Change in volume per atom and distance to the site's neighbours for a set of antimony-doped crystals

The table lists the change in volume per atom and distance to the site's neighbours of 8 antimony-doped crystals, calculated with r2SCAN+D3(BJ) in the unnamed plane-wave code.

```
crystal   crystal structure                      defect  change in volume (%)  mean distance to neighbours (Å)
MoS2               P6_3/mmc  Sb-doped, cell of 24 atoms                 3.928                           2.5155
NbS2               P6_3/mmc  Sb-doped, cell of 24 atoms                 3.584                           2.6167
TaSe2                   R3m  Sb-doped, cell of 24 atoms                 0.619                           2.7955
TiSe2             CdI2 type  Sb-doped, cell of 27 atoms                -0.368                           2.8015
ZrHfTiS6               P3m1  Sb-doped, cell of 36 atoms                 1.077                           2.8268
NbSe2              P6_3/mmc  Sb-doped, cell of 54 atoms                -0.258                           2.8322
TaS2               P6_3/mmc  Sb-doped, cell of 24 atoms                -0.165                           2.8756
BiTeF                P6_3mc  Sb-doped, cell of 24 atoms                -2.258                           2.9650
```

The distance to the site's neighbours mostly runs against the change in volume per atom: crystals with a larger change in volume per atom generally show a smaller distance to the site's neighbours. An exception can be seen in Sb-doped TaS2 and Sb-doped TiSe2. With a change in volume per atom of -0.165 % against -0.368 %, Sb-doped TaS2 has the larger change in volume per atom, and still its distance to the site's neighbours is larger: 2.8756 Å against 2.8015 Å for Sb-doped TiSe2.